## Films with (100) faces that contain oxygen: band gap, electron affinity and ionisation energy

Below are 16 films with (100) faces that contain oxygen. The columns give their band gap, electron affinity and ionisation energy. These values come from PBE0@PBE calculations in GPAW. The crystal structures were relaxed beforehand with PBEsol.

```
crystal         crystal structure                    film  band gap (eV)  electron affinity (eV)  ionisation energy (eV)
ZrSiO4(100)              I4_1/amd                   9.9 Å            7.1                     2.0                   9.100
HfO2(100)                I4_1/amd                   7.9 Å            6.8                     1.5                   8.334
ZrHfO4(100)                  Pmmn                   3.6 Å            6.2                     1.4                   7.651
ZrO2(100)                  Pca2_1                  10.5 Å            6.2                     2.7                   8.917
BaSeO3(100)                P2_1/m                   8.9 Å            5.9                     0.5                   6.371
GaPO4(100)                    I-4                   7.4 Å            5.9                     4.5                  10.330
BaSrZr2O6(100)              I-42m                   5.8 Å            5.8                     0.8                   6.639
Mg5ZnO6(100)                 C2/m                  19.0 Å            5.6                     1.2                   6.796
Sr2MgB2O6(100)               C2/m                  11.8 Å            5.6                     0.6                   6.198
AlNO4(100)                   P2_1                   7.8 Å            5.0                     4.8                   9.845
SrCaO4(100)                  I422                   4.9 Å            5.0                     0.7                   5.751
Y3P3S2O10(100)                  –  10 Å, S at the surface            4.8                     1.8                   6.602
GeSnO4(100)               P-42_1m                   6.9 Å            4.1                     5.6                   9.729
HfMoO5(100)                Pmn2_1                   9.6 Å            3.9                     4.6                   8.560
Zr3S2O4(100)                    –   8 Å, S at the surface            3.2                     4.3                   7.535
SiGeO4(100)                Pmn2_1                   4.2 Å            2.8                     6.2                   8.945
```

Of all crystals here, SiGeO4(100) has the largest electron affinity. Its value is 6.2 eV. The smallest electron affinity is that of BaSeO3(100), at 0.5 eV. The electron affinity mostly grows with the ionisation energy. A few crystals may break this pattern.

An exception: GaPO4(100) has an ionisation energy of 10.330 eV, above the 8.945 eV of SiGeO4(100). Its electron affinity, 4.5 eV, is smaller than the 6.2 eV of SiGeO4(100). Compare also ZrSiO4(100) with HfMoO5(100). The ionisation energy is higher for ZrSiO4(100), at 9.100 eV against 8.560 eV. The electron affinity does not follow. For ZrSiO4(100) it is 2.0 eV, and for HfMoO5(100) it is 4.6 eV, so it is smaller for ZrSiO4(100).